**Surface energy, band gap, electron affinity and mean nearest-neighbour distance for a set of films that contain indium**

Using VASP with r2SCAN, I obtained surface energy, band gap, electron affinity and mean nearest-neighbour distance for 11 films that contain indium. These are listed in the table.

```
crystal            crystal structure    film  surface energy (J/m²)  band gap (eV)  electron affinity (eV)  mean nearest-neighbour distance (Å)
InSb(10-10)                 wurtzite  15.9 Å                  0.383          0.651                   4.066                               2.8163
In2SbAs(11-20)                   R3m   4.5 Å                  0.388          1.557                   3.613                               2.6510
ZnIn2Se4(101)                  I-42m   5.1 Å                  0.377          1.696                   4.799                               2.5253
Ga2InSbAs2(11-20)               P3m1   4.3 Å                  0.371          1.672                   3.666                               2.4792
ZnIn4P4S(11-20)                  R3m   8.2 Å                  0.643          1.617                   3.880                               2.4514
YSc2InN4(100)                 I4/mmm   7.0 Å                  1.122          1.390                   2.388                               2.2671
Sc3AlInN5(010)                  Imm2   4.5 Å                  1.102          1.567                   2.474                               2.1373
InN(110)                 zinc blende   8.8 Å                  1.532          0.594                   4.721                               2.1210
ScInO3(11-20)                    R3c   5.4 Å                  1.520          2.444                   4.282                               2.0376
LiInO2(110)                 I4_1/amd   4.6 Å                  1.766          1.449                   3.723                               2.0242
TaInO4(001)                     P2/c   7.8 Å                  1.576          3.172                   3.691                               1.9358
```

Of all the crystals, LiInO2(110) has the highest surface energy, at 1.766 J/m², and Ga2InSbAs2(11-20) has the lowest, at 0.371 J/m². Crystals with a larger mean nearest-neighbour distance mostly have a lower surface energy.

InSb(10-10) and Ga2InSbAs2(11-20) are an exception. InSb(10-10) has the larger mean nearest-neighbour distance (2.8163 Å against 2.4792 Å). Yet its surface energy is higher, at 0.383 J/m² against 0.371 J/m². The mean surface energy is 1.621 J/m² for the 3 crystals that contain oxygen and 0.740 J/m² for those that do not.